Here we compare 7 crystals of two elements by their band gap and mean nearest-neighbour distance. The values are not measured but calculated, with PBEsol+D3 in SIESTA. The mean atomic mass needs no calculation of this kind, since it follows from the formula alone.

| crystal | structure | band gap (eV) | mean nearest-neighbour distance (Å) | mean atomic mass (u) |
|---|---|---|---|---|
| NaF | rock salt | 6.29 | 2.299 | 21.0 |
| RbF | rock salt | 5.72 | 2.781 | 52.2 |
| SiS2 | Ibam | 2.30 | 2.157 | 30.7 |
| LiO | P-62m | 1.75 | 1.767 | 11.5 |
| SnS2 | I-42d | 1.42 | 2.433 | 60.9 |
| AsSe | P-3m1 | 0.00 | 2.657 | 76.9 |
| InTe | I4/mmm | 0.00 | 2.927 | 121.2 |

On the whole, the mean nearest-neighbour distance is larger where the mean atomic mass is higher, though the tendency is not without exceptions. Compare SiS2 with NaF. The mean atomic mass of SiS2 is 30.7 u, that of NaF 21.0 u, and yet the mean nearest-neighbour distance of SiS2 (2.157 Å) is smaller than that of NaF (2.299 Å). No crystal in the table exceeds InTe in mean nearest-neighbour distance, which reaches 2.927 Å there, and none falls below LiO, at 1.767 Å.